### Table of density, lattice thermal conductivity at 300 K and maximum zone-centre phonon frequency without LO shift for crystals of space group R3m

The table below lists density, lattice thermal conductivity at 300 K and maximum zone-centre phonon frequency without LO shift for 8 crystals of space group R3m. All values were calculated at the r2SCAN level with the unnamed code.

```
crystal     density (g/cm³)  lattice thermal conductivity at 300 K (W/(m K))  max. phonon at Γ, no LO shift (cm⁻¹)
Hg5Te4Se              7.710                                              0.7                                158.02
GaIn6Sb7              5.566                                             11.0                                205.33
Ga7As6P               5.134                                             33.1                                366.98
Al3GaInSb5            4.769                                             18.9                                327.42
AlIn4As2P3            4.712                                             19.7                                432.59
AlIn4P5               4.317                                             33.0                                439.22
Al7Sb2As4P            3.723                                             35.8                                437.51
Al4SbAs2P             3.580                                             40.3                                439.21
```

A higher density mostly goes with a lower maximum zone-centre phonon frequency without LO shift in this set. A counterexample is Ga7As6P against Al3GaInSb5: its density is higher (5.134 g/cm³ against 4.769 g/cm³), but its maximum zone-centre phonon frequency without LO shift of 366.98 cm⁻¹ is higher than the 327.42 cm⁻¹ of Al3GaInSb5. For the 5 crystals in the table that contain aluminium, the density averages 4.220 g/cm³. The remaining crystals average 6.137 g/cm³.